Computed volume per atom, extinction coefficient at 589 nm and density of crystals that contain nickel

The table lists the volume per atom, extinction coefficient at 589 nm and density of 11 crystals that contain nickel, calculated at the PBEsol level with VASP.

| crystal | structure | volume per atom (Å³) | extinction coefficient at 589 nm | density (g/cm³) |
|---|---|---|---|---|
| TiNiO3 | R-3 | 9.807 | 0.48 | 5.234 |
| Ti2FeNiO6 | R3 | 9.991 | 0.60 | 5.090 |
| TiAlNi6 | Pmm2 | 11.149 | 3.95 | 7.950 |
| FeNi6Sn | P4/mmm | 11.530 | 4.20 | 9.482 |
| V2MnGa2Ni3 | Pn-3m | 11.655 | 3.29 | 8.412 |
| V2Ni5Pd5 | Pmmm | 12.490 | 5.29 | 10.275 |
| Mn4Al5Ni | P4/mmm | 12.504 | 2.78 | 5.489 |
| Mn4Ga5Ni | P4/mmm | 12.582 | 2.89 | 8.276 |
| NiGe | Pnma | 13.118 | 3.47 | 8.312 |
| Nb2Ni5Pd5 | Pmmm | 13.227 | 4.41 | 10.581 |
| Ta2Ni5Pd5 | Pmmm | 13.233 | 3.90 | 12.417 |

In general, the density is higher where the extinction coefficient at 589 nm is higher, although the relation is not strict. One departure from the trend concerns TiAlNi6 and V2MnGa2Ni3: the extinction coefficient at 589 nm of TiAlNi6 is higher (3.95 versus 3.29), yet its density (7.950 g/cm³) is lower than that of V2MnGa2Ni3 (8.412 g/cm³).

The extinction coefficient at 589 nm of TiAlNi6 (3.95) is close to that of Ta2Ni5Pd5 (3.90), whereas their density values, 7.950 g/cm³ and 12.417 g/cm³, are distinctly different. Of all entries, V2Ni5Pd5 shows the highest extinction coefficient at 589 nm, 5.29, whereas the extinction coefficient at 589 nm of TiNiO3, 0.48, is the lowest.